Below are 12 point defects in crystals that contain sulfur with their density of states near the Fermi level, change in volume per atom and distance to the site's neighbours, as calculated using VASP with PBE+D3(BJ).

```
crystal     crystal structure                      defect  DOS within 0.4 eV of the Fermi level (states/eV per atom)  change in volume (%)  mean distance to neighbours (Å)
Pt2TeSe2S                  Pm                      25% Bi                                                        0.3                   3.2                            2.750
TaMoS4                  P-6m2                      25% Cl                                                        0.7                   1.1                            2.551
TiSnSe2S2                P2/m  Al-doped, cell of 24 atoms                                                        0.3                  -3.0                            2.472
Pt2Se3S                  P3m1                     16.7% I                                                        0.4                   5.3                            2.766
HfTi4Se5S5               P3m1                    6.67% As                                                        0.3                  -0.2                            2.527
TiSeS                    P3m1                    8.33% Sb                                                        0.4                   0.0                            2.850
TaWSe2S2                P-6m2                      25% As                                                        0.5                   0.1                            2.789
PtTeS                    P3m1  Bi-doped, cell of 27 atoms                                                        0.3                   0.9                            2.744
VMoS4                   P-3m1                    16.7% Al                                                        0.3                   1.0                            2.421
Pt2Te2SeS                  Pm                      25% As                                                        0.3                   0.6                            2.557
ReMo3S8                  Pmm2  Sc-doped, cell of 24 atoms                                                        0.5                   0.7                            2.467
Pt3Se4S2                P-3m1   I-doped, cell of 36 atoms                                                        0.3                   2.2                            2.694
```

Sorting by change in volume per atom does not bring the distances to the site's neighbours into any recognisable pattern. Change in volume per atom ranges from -3.0 % for Al-doped TiSnSe2S2 up to 5.3 % for Pt2Se3S with 16.7% I. Averaged over the 3 crystals that contain titanium, the change in volume per atom is -1.1 %, against 1.7 % for the rest.